This table holds calculated lattice parameter a and density for 15 crystals of space group P-6m2 that contain nitrogen. The method is r2SCAN, and the program is GPAW.

\begin{tabular}{lrr}
\hline
crystal & a (Å) & density (g/cm³) \\
\hline
ScAlN2 & 3.523 & 3.55 \\
Ti4AlCoN2 & 2.950 & 5.14 \\
InBN2 & 3.363 & 5.49 \\
ZrTiN2 & 3.066 & 6.43 \\
HfRu5N6 & 3.211 & 7.89 \\
Nb3MoN4 & 2.951 & 8.54 \\
NbMo3N4 & 2.872 & 8.90 \\
TaNb4N5 & 2.948 & 9.56 \\
Zr5Hf3N8 & 3.168 & 9.65 \\
Cr5W2N7 & 2.754 & 9.88 \\
WMoN2 & 2.857 & 12.60 \\
Ta4VN5 & 2.910 & 13.49 \\
Ta4NbN5 & 2.941 & 13.64 \\
W2MoN3 & 2.856 & 13.74 \\
Ta4WN5 & 2.930 & 15.22 \\
\hline
\end{tabular}

Of all entries, Ta4WN5 has the highest density (15.22 g/cm³) and ScAlN2 the lowest (3.55 g/cm³). A higher density tends to go with a smaller lattice parameter a. Ta4WN5 and Cr5W2N7 break the pattern. The density of Ta4WN5 is higher (15.22 g/cm³ against 9.88 g/cm³), but its lattice parameter a is larger (2.930 Å against 2.754 Å). HfRu5N6 and Ti4AlCoN2 are another exception. HfRu5N6 has the higher density (7.89 g/cm³ against 5.14 g/cm³), yet its lattice parameter a is larger than that of Ti4AlCoN2 (3.211 Å against 2.950 Å). Mean density: 12.98 g/cm³ for the 4 crystals that contain tantalum, 8.35 g/cm³ for the rest.